### Distance to the site's neighbours and change in volume per atom calculated for point defects in crystals that contain niobium

For this part of the report, 11 point defects in crystals that contain niobium were calculated with PET-OMat-S in UPET, and their distance to the site's neighbours and change in volume per atom are given in the table.

```
crystal     crystal structure                      defect  mean distance to neighbours (Å)  change in volume (%)
La2TaNbO8                  P2   Y-doped, cell of 24 atoms                           2.4381                 −2.57
NbSi2                  P6_422                    11.1% Cr                           2.6454                 −2.03
LiNbO3                    R3c  Al-doped, cell of 40 atoms                           1.9470                 −1.03
TiNbSi4                  F222   W-doped, cell of 36 atoms                           2.6881                 −0.78
Ti2NbAl9                 C2/m  Ga-doped, cell of 24 atoms                           2.8341                  0.08
ZrNbN2                   Pmma                     12.5% O                           2.3086                  0.35
NbIr                   P4/mmm  Hf-doped, cell of 32 atoms                           2.8809                  0.54
Nb3P2C                    R32  As-doped, cell of 24 atoms                           2.5560                  1.00
Ta2Nb2AsP3                 Cm                      25% Hf                           2.6087                  1.26
TaNbCo6                P4/mmm                    16.7% Cu                           2.5854                  1.74
Ta3Nb3C2N                  P3                     16.7% S                           2.3575                  2.87
```

The change in volume per atom and the distance to the site's neighbours did not appear to be related in any clear way.